Calculated minimum optical phonon frequency and density of states near the Fermi level for crystals of three elements

This table gives the minimum optical phonon frequency and density of states near the Fermi level of 14 crystals of three elements. The values are results of calculations with PBEsol in VASP.

```
crystal	structure	min. optical phonon at Γ (cm⁻¹)	DOS within 0.2 eV of the Fermi level (states/eV per atom)
AlNiCu	Imm2	182	0.46
In2SbN	P-4m2	53	0.42
SrPtSi3	I4mm	121	0.29
Lu2TlAg	Heusler	67	0.69
CdBi2O6	P-31m	57	0.33
Ag3Pd3Sn2	Pmm2	57	0.39
LiAl2Cu	P-3m1	164	0.28
TiAl3Cu	P3m1	133	0.61
Mn3AlC	Pm-3m	211	0.73
AlInBi2	R3m	27	0.06
NiPdSi2	Pmm2	152	0.29
ScPd2Sn	Heusler	79	0.48
MgSi2B2	Pnnm	124	0.25
Li2MgCd	P6_3/mmc	-42	0.46
```

At the top of the range lies Mn3AlC, with a density of states near the Fermi level of 0.73 states/eV per atom. At the bottom lies AlInBi2, with 0.06 states/eV per atom. For these crystals, the minimum optical phonon frequency and the density of states near the Fermi level appear to be unrelated. The mean density of states near the Fermi level is 0.28 states/eV per atom among the 3 crystals that contain silicon. It is 0.45 states/eV per atom among all other entries.

A negative entry among the phonon frequencies marks an imaginary frequency. Its presence indicates that the structure, as given, is not stable.